The table below gives gap between filled and empty levels and maximum shift of a host atom for 9 point defects in crystals that contain oxygen, calculated with PBE using VASP.

| crystal | crystal structure | defect | gap between filled and empty levels (eV) | max. shift of a host atom (Å) |
|---|---|---|---|---|
| ScGaCu2O4 | P-3m1 | H interstitial, cell of 33 atoms | 0.000 | 0.082 |
| Cd2GeSnO6 | R3 | Cu interstitial, cell of 41 atoms | 0.000 | 0.256 |
| HfWO5 | Pmma | W vacancy, cell of 27 atoms | 0.000 | 0.360 |
| Ba2LuNbO6 | Fm-3m | Ba vacancy, cell of 29 atoms | 0.000 | 0.123 |
| Ti2MnNiO6 | R3 | Ni-on-Mn antisite, cell of 40 atoms | 0.391 | 0.037 |
| In2Ge2O7 | C2/m | O vacancy (site 2 of 3), cell of 32 atoms | 1.908 | 0.404 |
| Mg3Zn2O5 | C2/m | O vacancy (next to 3 Mg and 3 Zn), cell of 29 atoms | 2.344 | 0.279 |
| SiGe3O8 | C2 | Ge interstitial, cell of 25 atoms | 2.564 | 1.650 |
| Al2O3 | R-3c | O interstitial, cell of 41 atoms | 4.669 | 0.734 |

Across the table, a larger maximum shift of a host atom tends to go with a larger gap between filled and empty levels. Compare the Cu interstitial in Cd2GeSnO6 with the Ni-on-Mn antisite in Ti2MnNiO6. Although the Cu interstitial in Cd2GeSnO6 has the larger maximum shift of a host atom (0.256 Å, against 0.037 Å), its gap between filled and empty levels of 0.000 eV is smaller than the 0.391 eV of the Ni-on-Mn antisite in Ti2MnNiO6.